### Calculated distance to the site's neighbours and change in volume per atom of point defects in crystals that contain magnesium

This table gives the distance to the site's neighbours and change in volume per atom of 12 point defects in crystals that contain magnesium. The values come from SevenNet-0 calculations run in SevenNet.

```
crystal	crystal structure	defect	mean distance to neighbours (Å)	change in volume (%)
MgSnN2	R3m	O-doped, cell of 28 atoms	2.100	-0.4
MgCdS2	R-3m	Al-doped, cell of 28 atoms	2.498	-1.2
Mg4Zn3O7	C2/m	F-doped, cell of 42 atoms	2.283	1.8
MgZn2Cd3O6	P3m1	25% Cu	2.025	-0.4
MgZn2O3	Pmm2	La-doped, cell of 48 atoms	2.285	3.4
Ba3MgNb2O9	P-3m1	16.7% Ti	2.043	-0.7
Mg2TiGeO6	R3	F-doped, cell of 40 atoms	2.184	0.9
Mg2ZnCdO4	Cm	La-doped, cell of 32 atoms	2.289	4.5
MgTe	zinc blende	Se-doped, cell of 32 atoms	2.623	-1.6
MgIn3Pt2	R3m	Cu-doped, cell of 24 atoms	2.770	-0.6
MgGeN2	Pna2_1	Cu-doped, cell of 32 atoms	2.092	-0.6
MgZn3O4	P3m1	Cl-doped, cell of 32 atoms	2.392	4.1
```

The largest distance to the site's neighbours in the table belongs to Cu-doped MgIn3Pt2, at 2.770 Å. The smallest belongs to MgZn2Cd3O6 with 25% Cu, at 2.025 Å. No clear link between the change in volume per atom and the distance to the site's neighbours appears in these data.